**Computed values: lattice parameter a, band gap, density and formation energy of crystals of space group P2 that contain oxygen**

In this example, the unnamed code and r2SCAN were used to calculate the lattice parameter a, band gap, density and formation energy for 10 crystals of space group P2 that contain oxygen, and the results are collected in the table below.

\begin{tabular}{lrrrr}
\hline
crystal & a (Å) & band gap (eV) & density (g/cm³) & formation energy (eV/atom) \\
\hline
Hf3SnO8 & 4.8827 & 4.412 & 8.9 & -3.29 \\
MgMnW2O8 & 4.7321 & 1.624 & 7.1 & -2.48 \\
ZrSn3O8 & 4.8261 & 3.135 & 6.6 & -2.30 \\
YScTaNbO8 & 4.9816 & 4.213 & 6.1 & -3.45 \\
In3Cu5O4 & 4.5217 & 0.000 & 6.1 & -0.52 \\
HfTi2SnO8 & 5.4601 & 3.545 & 5.7 & -3.03 \\
ZrHfTi2O8 & 5.4821 & 3.273 & 5.3 & -3.51 \\
YScNb2O8 & 4.9994 & 4.046 & 5.2 & -3.39 \\
Li5In3O4 & 4.8067 & 0.000 & 3.9 & -1.41 \\
Na5In3O4 & 4.2214 & 0.000 & 3.9 & -1.14 \\
\hline
\end{tabular}

A quick scan shows that the lattice parameter a ranges from 4.2214 Å for Na5In3O4 up to 5.4821 Å for ZrHfTi2O8. Next, compare formation energy and lattice parameter a. In this table, a higher formation energy usually goes along with a smaller lattice parameter a. Not every pair follows it. Compare HfTi2SnO8 and YScTaNbO8: the formation energy of HfTi2SnO8 is -3.03 eV/atom, that of YScTaNbO8 is -3.45 eV/atom, but for the lattice parameter a we find 5.4601 Å for HfTi2SnO8 and 4.9816 Å for YScTaNbO8, so the lattice parameter a of HfTi2SnO8 is larger. Here is another way to group the data. Taking only the 3 crystals that contain hafnium, the mean lattice parameter a is 5.2750 Å. All the others give 4.7270 Å.